Results for crystals that contain hydrogen: mean nearest-neighbour distance, density and maximum zone-centre phonon frequency without LO shift

This table gives the mean nearest-neighbour distance, density and maximum zone-centre phonon frequency without LO shift of 8 crystals that contain hydrogen. The values are results of calculations with PET-OMat-S in UPET 0.3.1.

| crystal | structure | mean nearest-neighbour distance (Å) | density (g/cm³) | max. phonon at Γ, no LO shift (cm⁻¹) |
|---|---|---|---|---|
| CdHF | half-Heusler | 2.3308 | 5.6 | 525.0 |
| BaGaGeH | P3m1 | 2.1752 | 5.4 | 1136.5 |
| CaMgH4 | P2_1/m | 2.0221 | 1.8 | 1389.8 |
| ZrNbH4 | R-3m | 1.9964 | 6.1 | 1341.7 |
| ZrSbH3 | Cmcm | 1.9896 | 6.0 | 1232.8 |
| ZrTiH2 | Pmm2 | 1.9403 | 5.0 | 1383.0 |
| NaAgH2S2 | Pccm | 1.8170 | 2.6 | 2611.6 |
| MnHO2 | Cmcm | 1.5843 | 3.9 | 1628.4 |

The density spans a range from 1.8 g/cm³ for CaMgH4 to 6.1 g/cm³ for ZrNbH4. The maximum zone-centre phonon frequency without LO shift and the density tend to move in opposite directions. Where the maximum zone-centre phonon frequency without LO shift is higher, the density is mostly lower. Not every pair follows this. ZrNbH4 has a maximum zone-centre phonon frequency without LO shift of 1341.7 cm⁻¹, and CdHF one of 525.0 cm⁻¹. The density of ZrNbH4 is higher, however, at 6.1 g/cm³ compared with 5.6 g/cm³.